For 9 point defects in crystals that contain scandium, the change in volume per atom and maximum atomic spin moment were calculated with r2SCAN using VASP 6.6.1. The values are given below.

```
crystal     crystal structure                      defect  change in volume (%)  max. spin moment of an atom (μB)
YSc2GaN4                 Pmmm  Si-doped, cell of 32 atoms                 5.511                              0.10
Sc2Ti2O7                 C2/m                    16.7% Mg                -0.506                              0.14
La3ScO6                  Amm2                     16.7% F                 2.858                              0.18
ScAlN2                   P3m1   C-doped, cell of 36 atoms                 0.763                              0.38
ScAl2Ga3N6                 Cm                     5.56% C                 0.680                              0.39
ScZnGaO4                  R3m   N-doped, cell of 28 atoms                 0.613                              0.51
ScTaO4                   P2_1                     12.5% N                 2.173                              0.53
ScN                 rock salt   V-doped, cell of 32 atoms                -1.640                              1.46
ScFeBi2O6                  R3                    16.7% Cl                21.584                              3.62
```

When change in volume per atom is compared with maximum atomic spin moment, no clear pattern is found for these crystals. The smallest maximum atomic spin moment is obtained for Si-doped YSc2GaN4 (0.10 μB) and the largest maximum atomic spin moment for ScFeBi2O6 with 16.7% Cl (3.62 μB).